**Minimum direct gap and lattice parameter a of crystals of space group Pmmm that contain oxygen**

Table of minimum direct gap and lattice parameter a, calculated with r2SCAN in the unnamed code, covering 18 crystals of space group Pmmm that contain oxygen.

```
crystal     minimum direct gap (eV)   a (Å)
Si3GeO8                        4.95  2.7192
BaSrZrSnO6                     4.43  4.1512
BaZrHfPbO6                     4.11  4.1697
SiGeO4                         3.95  2.7696
SiGe3O8                        3.19  2.8204
BaSrHfTiO6                     2.91  4.0698
BaSrZrTiO6                     2.84  4.0870
ZrHfSn2O8                      2.73  3.2150
BaSrZrPbO6                     2.52  4.2234
HfSiGe2O8                      2.22  2.9062
Zr3TiO8                        2.17  3.5649
Zr3SiO8                        1.92  3.6468
ZrSiGe2O8                      1.91  2.9116
TiGeO4                         1.90  2.9020
TiGe3O8                        1.83  2.8807
Zr3GeO8                        1.60  3.5741
GeSn3O8                        1.59  3.1260
GeSnO4                         1.58  3.0429
```

BaSrZrPbO6 has the largest lattice parameter a, at 4.2234 Å. Si3GeO8 has the smallest, at 2.7192 Å. In this table the minimum direct gap and the lattice parameter a show no clear relation.